**Formation energy and volume per atom of crystals of space group P6_3/mmc that contain silicon**

The table lists the formation energy and volume per atom of 17 crystals of space group P6_3/mmc that contain silicon, calculated with PBE in VASP.

```
crystal	formation energy (eV/atom)	volume per atom (Å³)
Ni2Si	-0.50	11.02
Mn3Co9Si	0.10	11.49
Co3Mo2Si	-0.30	12.08
Ni3W2Si	-0.29	12.25
Mn3Al9Si	-0.27	14.24
MgCu2Si	-0.03	14.42
Tb2Co3Si	-0.42	15.37
Tm3Cr7Si2	-0.02	15.44
Pt2Si3	-0.52	16.25
YAlRu3Si	-0.51	16.61
Ti3AlSi2	-0.28	17.34
PrVSi3	-0.54	17.78
Cd9Fe3Si	0.04	18.53
Y2FeSi3	-0.69	18.55
Tb2CrSi3	-0.52	19.30
Hf9V4Si	-0.10	19.35
Zr10V3Si	-0.05	20.66
```

Here volume per atom and formation energy vary without a clear connection. With volume per atom 18.53 Å³ for Cd9Fe3Si and 18.55 Å³ for Y2FeSi3, the two are close, yet their formation energies differ clearly: 0.04 eV/atom against -0.69 eV/atom.